**Electron affinity and ionisation energy of films that contain oxygen**

This section reports the electron affinity and ionisation energy of 18 films that contain oxygen. The values were computed at the r2SCAN level using VASP. Each crystal structure had first been relaxed using PBEsol.

| crystal | crystal structure | film | electron affinity (eV) | ionisation energy (eV) |
|---|---|---|---|---|
| WO3(100) | P4/ncc | 13.2 Å | 7.633 | 8.992 |
| AlNO4(001) | P2_1 | 7.9 Å | 6.489 | 8.592 |
| GeSnO4(010) | Cmmm | 9.8 Å | 6.117 | 7.476 |
| AlGaO3(11-20) | R3c | 9.8 Å | 4.540 | 7.392 |
| GeO2(001) | rutile | 11.6 Å | 6.040 | 7.315 |
| Al2O3(11-20) | R-3c | 7.2 Å | 3.342 | 7.245 |
| CaTiO3(001) | Pnma | 5.3 Å | 2.837 | 6.323 |
| Al2SiGeO7(010) | Cm | 3.9 Å | 4.224 | 6.008 |
| TaAgO3(11-20) | R-3c | 8.2 Å | 3.795 | 5.951 |
| CdO(110) | zinc blende | 10.8 Å | 5.255 | 5.916 |
| MgZn2CdO4(010) | Amm2 | 7.9 Å | 5.623 | 5.653 |
| Ta2FeO6(100) | P4_2/mnm | 7.2 Å | 4.882 | 5.287 |
| AgAsO2(001) | C2 | 6.3 Å | 2.639 | 5.233 |
| NbWO4(100) | P-42_1m | 9.9 Å | 5.119 | 5.208 |
| MgO2(11-20) | R-3m | 6.3 Å | 2.004 | 5.007 |
| La3YO6(010) | Cm | 3.9 Å | 1.074 | 4.396 |
| KTi2AlO6(110) | Amm2 | 6.4 Å | 3.259 | 3.984 |
| NaCo2AgO4(010) | C2/m | 5.7 Å | 3.242 | 3.934 |

The electron affinity ranges from 1.074 eV for La3YO6(010) to 7.633 eV for WO3(100). In general, the electron affinity rises with the ionisation energy, though not in every case.

CaTiO3(001) and NbWO4(100) run against this tendency. CaTiO3(001) has the higher ionisation energy (6.323 eV against 5.208 eV), yet its electron affinity is smaller (2.837 eV against 5.119 eV). GeO2(001) and Al2O3(11-20) have nearly the same ionisation energy, at 7.315 eV and 7.245 eV. Their electron affinities, however, differ clearly: 6.040 eV and 3.342 eV.